**Calculated density of states near the Fermi level and maximum shift of a host atom for point defects in crystals that contain tungsten**

We calculated the density of states near the Fermi level and maximum shift of a host atom for 11 point defects in crystals that contain tungsten, using PBEsol in VASP 6.6.1, and collected the results in the table that follows.

```json
[
  {"crystal": "HfWO4", "crystal structure": "P4/mmm", "defect": "W-on-Hf antisite, cell of 24 atoms", "DOS within 0.4 eV of the Fermi level (states/eV per atom)": 0.790, "max. shift of a host atom (Å)": 0.042},
  {"crystal": "TaRuWMo", "crystal structure": "F-43m", "defect": "Ru-on-Mo antisite, cell of 32 atoms", "DOS within 0.4 eV of the Fermi level (states/eV per atom)": 0.780, "max. shift of a host atom (Å)": 0.099},
  {"crystal": "WMoN", "crystal structure": "I-4m2", "defect": "N vacancy (next to 2 Mo and 4 W), cell of 29 atoms", "DOS within 0.4 eV of the Fermi level (states/eV per atom)": 0.570, "max. shift of a host atom (Å)": 0.153},
  {"crystal": "TaW3", "crystal structure": "Fm-3m", "defect": "W vacancy (next to 4 Ta and 4 W), cell of 31 atoms", "DOS within 0.4 eV of the Fermi level (states/eV per atom)": 0.528, "max. shift of a host atom (Å)": 0.099},
  {"crystal": "TaWMo2N4", "crystal structure": "P2/m", "defect": "W-on-Mo antisite (site 1 of 2), cell of 32 atoms", "DOS within 0.4 eV of the Fermi level (states/eV per atom)": 0.419, "max. shift of a host atom (Å)": 0.015},
  {"crystal": "WN", "crystal structure": "NiAs type", "defect": "W vacancy, cell of 35 atoms", "DOS within 0.4 eV of the Fermi level (states/eV per atom)": 0.413, "max. shift of a host atom (Å)": 0.180},
  {"crystal": "W2MoSi6", "crystal structure": "Fmmm", "defect": "Si vacancy (next to 1 Mo, 5 Si and 4 W), cell of 26 atoms", "DOS within 0.4 eV of the Fermi level (states/eV per atom)": 0.348, "max. shift of a host atom (Å)": 0.124},
  {"crystal": "ZrWC2", "crystal structure": "R-3m", "defect": "C vacancy, cell of 27 atoms", "DOS within 0.4 eV of the Fermi level (states/eV per atom)": 0.327, "max. shift of a host atom (Å)": 0.132},
  {"crystal": "IrWO4", "crystal structure": "Cmmm", "defect": "H interstitial, cell of 25 atoms", "DOS within 0.4 eV of the Fermi level (states/eV per atom)": 0.273, "max. shift of a host atom (Å)": 0.332},
  {"crystal": "WMoSi2Ge2", "crystal structure": "C2/m", "defect": "W-on-Mo antisite, cell of 36 atoms", "DOS within 0.4 eV of the Fermi level (states/eV per atom)": 0.186, "max. shift of a host atom (Å)": 0.004},
  {"crystal": "W3MoSi7Ge", "crystal structure": "Cm", "defect": "W vacancy (site 1 of 3), cell of 35 atoms", "DOS within 0.4 eV of the Fermi level (states/eV per atom)": 0.153, "max. shift of a host atom (Å)": 0.129}
]
```

The H interstitial in IrWO4 comes out with the largest maximum shift of a host atom in the table, 0.332 Å, while the W-on-Mo antisite in WMoSi2Ge2 has the smallest, 0.004 Å. If you try to line up the maximum shifts of a host atom against the densities of states near the Fermi level, no clear pattern comes out for these crystals.